The following table gathers the surface energy and band gap of 12 films that contain hydrogen. All values come from calculations with PBE, carried out in FLEUR.

```
crystal        crystal structure    film  surface energy (J/m²)  band gap (eV)
CaMgH4(100)               P2_1/m   5.8 Å                    0.7           2.81
TiH2(111)               fluorite   7.7 Å                    1.3           0.00
NiH(110)               rock salt  21.1 Å                    1.6           0.00
ZrHfH4(010)                 C2/m   7.0 Å                    1.8           0.00
ZrH(101)                P4_2/mmc   8.2 Å                    1.5           0.00
Sr2H3I(11-20)              P-3m1  10.6 Å                    0.4           2.39
NaH(110)               rock salt   8.5 Å                    0.5           2.64
LaH3(110)                  Fm-3m  11.8 Å                    0.7           0.86
MgH2(100)                 rutile  13.5 Å                    0.5           3.38
Na3HF2(100)                 C2/m  10.0 Å                    0.5           3.63
VMoH(010)                     Cm   7.9 Å                    2.6           0.00
BaSrH4(101)               P4/mmm   3.5 Å                    0.3           2.55
```

The table suggests that the surface energy generally runs against the band gap: crystals whose band gap is larger mostly have a surface energy that is lower. The tendency does not hold for CaMgH4(100) and Sr2H3I(11-20). With a larger band gap (2.81 eV against 2.39 eV), CaMgH4(100) still has a higher surface energy (0.7 J/m² against 0.4 J/m²). Another case of this kind is MgH2(100) set beside BaSrH4(101): the band gap of MgH2(100) is larger (3.38 eV versus 2.55 eV), whereas its surface energy is higher, 0.5 J/m² against 0.3 J/m² for BaSrH4(101).